This table covers 14 crystals that contain indium. Listed are Debye temperature, minimum optical phonon frequency and elastic constant C11, calculated at the PET-MAD-S 1.6 level with UPET.

```
crystal      structure  elastic Debye temperature (K)  min. optical phonon at Γ (cm⁻¹)  C11 (GPa)
GaInSb2           R-3m                         205.52                               60      81.63
Ga2InSb3         I-4m2                         225.94                               48      83.73
GaIn5SbAs5        P3m1                         235.92                               27      88.53
Ga5InSb4As2       P3m1                         258.35                               30      97.07
InAuPtSn          P3m1                         180.90                               68     112.29
InH2F           P4/mmm                         363.75                               80     132.42
InB5Sb4As2        P3m1                         396.40                               37     180.68
InB3P4           P-43m                         604.05                              143     208.80
ScInO3        P6_3/mmc                         487.55                               72     270.11
Ba2TaInO6       P4/mmm                         457.05                             −130     303.85
YInN2           P4/mmm                         538.53                              121     321.53
Y2Sc4InN7          R3m                         689.49                               77     354.49
Ga2InB2N5        I-4m2                         713.05                               92     430.75
ScAl2InN4          R3m                         779.67                              133     449.22
```

The highest elastic constant C11 in the table belongs to ScAl2InN4 at 449.22 GPa, the lowest to GaInSb2 at 81.63 GPa. In most pairs of crystals, the one with the higher elastic constant C11 also has the higher Debye temperature. An exception: InAuPtSn has an elastic constant C11 of 112.29 GPa against 83.73 GPa for Ga2InSb3, so the higher value, but a Debye temperature of 180.90 K against 225.94 K, which is lower. Averaged over the 4 crystals that contain nitrogen, elastic constant C11 is 389.00 GPa. Over the other crystals it is 155.91 GPa.

Imaginary phonon frequencies appear in the table with a negative sign. One such frequency is enough to show that this form of the structure is not stable.